Crystals that contain iodine: density and mean nearest-neighbour distance

Calculations with PBE+D3(BJ), run in GPAW, supplied the density and mean nearest-neighbour distance of the 9 crystals that contain iodine collected in the table below. Unlike the other columns, the mean atomic mass needs no calculation of this kind, since it comes straight from the formula.

| crystal | structure | density (g/cm³) | mean nearest-neighbour distance (Å) | mean atomic mass (u) |
|---|---|---|---|---|
| NiICl | R3m | 5.12 | 2.5377 | 73.68 |
| As4P3I3 | Cm | 5.05 | 2.5592 | 77.33 |
| AsPI4N2 | Cm | 3.91 | 2.0857 | 80.19 |
| MgI2 | P4/mmm | 3.25 | 2.7826 | 92.70 |
| CrI2 | Cmc2_1 | 5.40 | 2.7455 | 101.93 |
| MnI2 | P4/mmm | 4.03 | 2.7321 | 102.91 |
| YI3 | R-3 | 4.74 | 3.0168 | 117.40 |
| SbI3 | R-3 | 5.17 | 3.0177 | 125.62 |
| TlI3 | I4/mmm | 6.27 | 3.2834 | 146.27 |

Broadly speaking, a higher mean atomic mass goes hand in hand with a larger mean nearest-neighbour distance in this table. The trend does not always hold. MnI2 has a higher mean atomic mass than MgI2 (102.91 u against 92.70 u), yet its mean nearest-neighbour distance is smaller: 2.7321 Å compared with 2.7826 Å.